Computed mean nearest-neighbour distance and density of crystals of space group P4/mmm

Below you will find mean nearest-neighbour distance and density of 9 crystals of space group P4/mmm. The numbers come from revPBE calculations run in SIESTA. Unlike the other columns, mean atomic mass follows from the chemical formula alone.

\begin{tabular}{lrrr}
\hline
crystal & mean nearest-neighbour distance (Å) & mean atomic mass (u) & density (g/cm³) \\
\hline
InSn & 3.346 & 116.8 & 6.64 \\
LiMg & 3.002 & 15.6 & 1.25 \\
LiAs & 2.893 & 40.9 & 3.97 \\
Mg4GeSn & 2.871 & 48.1 & 3.21 \\
Cd2SeS & 2.840 & 84.0 & 6.07 \\
CuIr & 2.679 & 127.9 & 15.50 \\
Zr2SnPbO6 & 2.271 & 60.4 & 6.78 \\
Hf2SnPbO6 & 2.257 & 77.9 & 8.90 \\
Ti2SnPbO6 & 2.149 & 51.8 & 6.83 \\
\hline
\end{tabular}

- The mean nearest-neighbour distance is largest for InSn, at 3.346 Å, and smallest for Ti2SnPbO6, at 2.149 Å.
- Sorting by density mostly sorts by mean nearest-neighbour distance in reverse: crystals with a higher density generally show a smaller mean nearest-neighbour distance.
- InSn goes against this: its density is higher than that of Mg4GeSn (6.64 g/cm³ against 3.21 g/cm³), yet its mean nearest-neighbour distance is larger (3.346 Å against 2.871 Å).
- The same kind of exception shows up for CuIr and Ti2SnPbO6. Although CuIr has the higher density of the two (15.50 g/cm³ vs. 6.83 g/cm³), its mean nearest-neighbour distance of 2.679 Å is larger than the 2.149 Å of Ti2SnPbO6.
- For Ti2SnPbO6 2.149 Å, Zr2SnPbO6 2.271 Å, Hf2SnPbO6 2.257 Å, with one element stepping down the periodic table, the mean nearest-neighbour distance does not follow a single direction.

As a rule, revPBE gives slightly too large volumes and therefore slightly too low densities.